# Calculated shear modulus and mean nearest-neighbour distance of crystals of two elements

We computed the shear modulus and mean nearest-neighbour distance of 15 crystals of two elements at the PET-OMAD-S+D3(BJ) level in UPET, and the table gathers the values. The mean atomic mass in the table is not a calculated quantity. It follows directly from the chemical formula.

```
crystal	structure	shear modulus (GPa)	mean nearest-neighbour distance (Å)	mean atomic mass (u)
ScN	rock salt	175.5	2.213	29.5
BP	zinc blende	136.8	1.942	20.9
AlN	P6_3/mmc	122.1	1.897	20.5
OsAs2	Pnnm	118.5	2.421	113.4
AlN	zinc blende	115.4	1.885	20.5
RuAs2	Pnnm	106.0	2.414	83.6
GaP	zinc blende	45.6	2.333	50.3
AlP	wurtzite	40.4	2.347	29.0
ZnO	wurtzite	36.2	1.959	40.7
BaCl2	CdI2 type	30.7	3.026	69.4
HfSe2	Pa-3	27.7	2.646	112.1
InAs	wurtzite	23.8	2.608	94.9
Na2O	Pn-3m	16.8	2.139	20.7
CaCl2	fluorite	15.5	2.834	37.0
BaCl2	fluorite	8.0	3.102	69.4
```

As a rule, though not a strict one, the shear modulus decreases as the mean nearest-neighbour distance increases. The trend does not hold for OsAs2 and ZnO. Although the mean nearest-neighbour distance of OsAs2 is larger (2.421 Å versus 1.959 Å), its shear modulus (118.5 GPa) is higher than that of ZnO (36.2 GPa). Although their mean nearest-neighbour distance is nearly identical, 1.942 Å for BP and 1.959 Å for ZnO, the two differ clearly in shear modulus, with 136.8 GPa and 36.2 GPa.